# Electron affinity and band gap across films that contain oxygen, as calculated

Each of the 7 films that contain oxygen in this table has its electron affinity and band gap from an r2SCAN calculation run in the unnamed code. The atomic positions and cell shapes were taken from PBEsol relaxations done beforehand.

```
crystal	crystal structure	film	electron affinity (eV)	band gap (eV)
Cd2H2BrClO2(11-20)	P3m1	7.4 Å	3.9	3.436
Zn3CdO4(11-20)	P3m1	6.6 Å	4.6	1.478
NbAlO4(010)	Pnc2	4.6 Å	4.8	4.371
MgZn4O5(100)	I-4	10.8 Å	4.6	1.598
Ba2LaTaO6(010)	C2/m	9.1 Å	2.6	2.603
ScInO3(11-20)	R3c	10.8 Å	4.2	2.607
Mg3ZnO4(110)	P4/mmm	6.3 Å	2.0	2.922
```

In this table, electron affinity and band gap show no clear relation.